## Crystals that contain sulfur: Young's modulus, maximum zone-centre phonon frequency without LO shift and density

Each row of the table is one of 10 crystals that contain sulfur. The columns give the Young's modulus, maximum zone-centre phonon frequency without LO shift and density. All entries were obtained with PET-MAD-S 1.6+D3(BJ) in UPET.

| crystal | structure | Young's modulus (GPa) | max. phonon at Γ, no LO shift (cm⁻¹) | density (g/cm³) |
|---|---|---|---|---|
| Hg7Se3S4 | R3m | 34 | 273.1 | 7.71 |
| Re3S4Cl | P-1 | 51 | 388.8 | 7.39 |
| W2MoSe2S4 | Cm | 89 | 421.9 | 7.39 |
| ZnHg3SeS3 | Pm | 44 | 297.3 | 7.05 |
| Hf3Se2S4 | C2/m | 49 | 315.9 | 6.47 |
| BiSb3Te4S2 | Cm | 45 | 230.9 | 6.28 |
| HfSnSe3S | P3m1 | 54 | 294.6 | 6.27 |
| Sb2SeSI2 | P2_1/m | 27 | 316.0 | 5.43 |
| InS | C2/m | 51 | 303.9 | 5.33 |
| Mg2Zn3SeS4 | R3m | 69 | 413.2 | 3.56 |

Sorted by density, the table starts with Mg2Zn3SeS4 at 3.56 g/cm³. It ends with Hg7Se3S4 at 7.71 g/cm³. Sorting the crystals by density does not put them in any clear order of Young's modulus.